## Calculated effective electron mass and effective hole mass for crystals of four elements

For 6 crystals of four elements, the effective electron mass and effective hole mass were calculated with PW91, using FLEUR. The results are collected in the table that follows. The crystal structures used here had previously been relaxed with r2SCAN.

```
crystal     structure  electron mass (mₑ)  hole mass (mₑ)
La2ScAlO6        I4/m                0.73             0.9
MgPbTeSe         P3m1                0.38             0.5
Cs2AgSbCl6      Fm-3m                0.35             0.4
ZrTiSn2O6       Fm-3m                0.25             0.4
Zn4TeSe2S        P3m1                0.11             0.3
MgSnTeSe         P3m1                0.22             0.2
```

A larger effective electron mass usually goes along with a larger effective hole mass, although the pattern is not strict. One departure from the rule concerns MgSnTeSe and Zn4TeSe2S. Although MgSnTeSe has the larger effective electron mass (0.22 mₑ, compared with 0.11 mₑ), its effective hole mass of 0.2 mₑ is smaller than the 0.3 mₑ of Zn4TeSe2S. Averaged over the 3 crystals that contain tellurium, the effective electron mass is 0.24 mₑ. For the remainder, the average is 0.44 mₑ.